Shown below are 13 crystals that contain bromine with their effective electron mass and density. All values were calculated with PBEsol using VASP 6.6.1.

```
crystal,structure,electron mass (mₑ),density (g/cm³)
SnPbBr2O,Immm,0.35,6.62
Cs3Mg3Br7Cl2,C2/m,0.36,3.96
Ga4As2BrCl,Pm,0.42,4.18
Cs2ZnPbBr6,P4/mmm,0.35,4.82
Cs6Br4O,R-3c,0.36,4.11
Ca2AsBr,R-3m,0.43,3.56
KPbBr3,Pnma,0.61,4.97
K3BrCl2,P-3m1,0.41,2.32
Cs2Ge2BrCl5,Cmmm,0.11,3.79
CsPbBr3,Amm2,0.22,4.91
ZnH8Br2N4,C2/m,0.57,3.21
Rb2Mg2I3Br3,P-6m2,0.29,3.91
Cs2BrCl,P4/mmm,0.31,4.38
```

No consistent pattern links the effective electron mass to the density in these data. Of the crystals listed, 4 contain lead. Their mean density is 5.33 g/cm³, while that of the others is 3.71 g/cm³. The density ranges from 2.32 g/cm³ for K3BrCl2 to 6.62 g/cm³ for SnPbBr2O.